**Calculated minimum direct gap, effective hole mass and effective electron mass for crystals of space group C2/m**

For 8 crystals of space group C2/m, the minimum direct gap, effective hole mass and effective electron mass given below were calculated with PBEsol using ABINIT 10.8.3.

| crystal | minimum direct gap (eV) | hole mass (mₑ) | electron mass (mₑ) |
|---|---|---|---|
| Al2Ga2SnO8 | 2.8 | 3.1 | 0.3 |
| GaAl3N4 | 2.7 | 0.5 | 0.3 |
| Ga4GeO8 | 2.3 | 3.0 | 0.3 |
| Al3InN4 | 1.9 | 0.5 | 0.3 |
| YAlInN3 | 1.7 | 0.6 | 0.2 |
| YSc2InN4 | 1.3 | 0.5 | 0.4 |
| Sc4GaN5 | 1.2 | 0.4 | 0.3 |
| LiNbS3 | 0.5 | 0.3 | 0.5 |

A larger effective hole mass tends to go with a larger minimum direct gap in this table. YAlInN3 and GaAl3N4 go against this tendency: YAlInN3 has the larger effective hole mass (0.6 mₑ against 0.5 mₑ), yet its minimum direct gap, 1.7 eV, is smaller than that of GaAl3N4, 2.7 eV. The 4 crystals that contain aluminium have a mean minimum direct gap of 2.3 eV, the others one of 1.3 eV.